Below: band gaps for 12 crystals of space group P3m1, as calculated with GLLB-SC in GPAW 26.7.0. Before these runs, the structures had been relaxed using rev-vdW-DF2. The mean atomic mass was added from the formula and did not come from the calculations.

\begin{tabular}{lrr}
\hline
crystal & mean atomic mass (u) & band gap (eV) \\
\hline
W3MoTe3Se5 & 118.76 & 0.8 \\
PtSn2SeS5 & 74.64 & 1.1 \\
PbBi2Sb2Te7 & 146.82 & 0.5 \\
W2SeS3 & 90.47 & 1.4 \\
Ge2SbAsS5 & 55.80 & 0.8 \\
Mo2Se3S & 76.81 & 1.2 \\
SnBi2Sb2Te7 & 139.45 & 0.4 \\
PbAs2Se5C & 84.88 & 0.3 \\
AlB3P2N2 & 18.67 & 0.3 \\
Zr3Hf2Se3S7 & 72.80 & 1.2 \\
YGe2SbTe5 & 110.44 & 0.9 \\
GeBi2Sb2Te7 & 135.61 & 0.6 \\
\hline
\end{tabular}

No clear tendency linked the band gap to the mean atomic mass among these crystals. The series GeBi2Sb2Te7 0.6 eV, SnBi2Sb2Te7 0.4 eV, PbBi2Sb2Te7 0.5 eV showed no steady rise or fall of the band gap down the group.